Below are calculated values of the maximum gap near the Fermi level and defect formation energy for 7 point defects in crystals that contain boron, obtained with r2SCAN in GPAW.

| crystal | crystal structure | defect | max. gap near the Fermi level (eV) | defect formation energy (eV) |
|---|---|---|---|---|
| NaMgBO3 | C2/c | Mg-on-Na antisite, cell of 36 atoms | 4.256 | 2.81 |
| B12AsP | R3m | As-on-P antisite, cell of 56 atoms | 2.772 | 0.80 |
| BAs | – | As-on-B antisite, sheet, cell of 32 atoms | 1.363 | -0.33 |
| Na3BN2 | P2_1/c | N interstitial, cell of 25 atoms | 1.307 | 2.51 |
| B | R-3m | B vacancy (7-fold site), cell of 47 atoms | 0.815 | 3.28 |
| B6P | R-3m | B interstitial, cell of 29 atoms | 0.736 | 5.68 |
| B2AsP | P-4m2 | As-on-B antisite, cell of 32 atoms | 0.406 | 4.46 |

- There is a general tendency for the defect formation energy to be lower where the maximum gap near the Fermi level is larger.
- The Mg-on-Na antisite in NaMgBO3 and the As-on-B antisite in BAs run against this tendency. Although the maximum gap near the Fermi level of the Mg-on-Na antisite in NaMgBO3 is larger, 4.256 eV as against 1.363 eV, its defect formation energy (2.81 eV) is higher than that of the As-on-B antisite in BAs (-0.33 eV).
- The maximum gap near the Fermi level is largest for the Mg-on-Na antisite in NaMgBO3 (4.256 eV) and smallest for the As-on-B antisite in B2AsP (0.406 eV).